Calculated distance to the site's neighbours and change in volume per atom of point defects in crystals that contain nickel

The following table contains the distance to the site's neighbours and change in volume per atom of 6 point defects in crystals that contain nickel. All values are calculated, using SCAN in GPAW.

| crystal | crystal structure | defect | mean distance to neighbours (Å) | change in volume (%) |
|---|---|---|---|---|
| Ni3Pb2S2 | R-3m | 25% P | 2.1681 | -1.4 |
| SrNi2As2 | I4/mmm | 25% P, +3% biaxial strain in the (001) plane | 2.2126 | -1.3 |
| Co3NiSi8 | Pm-3m | Cu-doped, cell of 24 atoms | 2.3778 | 1.2 |
| AlNi | CsCl type | 25% Ga | 2.4726 | 0.3 |
| CoNiSi4 | P4/mmm | 25% Ge | 2.5669 | 4.2 |
| Co2NiCu3 | P-3m1 | 25% Pd | 2.5912 | 3.9 |

The largest change in volume per atom in the table belongs to CoNiSi4 with 25% Ge, at 4.2 %. The smallest belongs to Ni3Pb2S2 with 25% P, at -1.4 %. There is a general tendency for the distance to the site's neighbours to be larger in crystals whose change in volume per atom is larger. Cu-doped Co3NiSi8 and AlNi with 25% Ga run against this tendency. Cu-doped Co3NiSi8 has the larger change in volume per atom of the two (1.2 % against 0.3 %), yet its distance to the site's neighbours is smaller (2.3778 Å against 2.4726 Å). Averaged over the 3 crystals that contain cobalt, the change in volume per atom is 3.1 %. For the others the average is -0.8 %.